**Band gap and shortest interatomic distance in crystals of two elements**

Unnamed-code calculations with PBE+D3(BJ) provided the band gap and shortest interatomic distance of the 8 crystals of two elements in the table.

\begin{tabular}{lrr}
\hline
crystal & band gap (eV) & shortest distance (Å) \\
\hline
SnSe2 (2H-MoS2 type) & 0.00 & 2.81 \\
TaS2 (R3m) & 0.00 & 2.46 \\
W2C (P-3m1) & 0.00 & 2.12 \\
Tl2S (P-3m1) & 0.36 & 3.02 \\
SnSe (GeS type) & 0.46 & 2.77 \\
LaI3 (Cmcm) & 1.75 & 3.18 \\
CeO2 (CdI2 type) & 2.23 & 2.27 \\
BeI2 (CdI2 type) & 2.39 & 2.66 \\
\hline
\end{tabular}

Among the crystals listed, the band gap gives no clear indication of the shortest interatomic distance.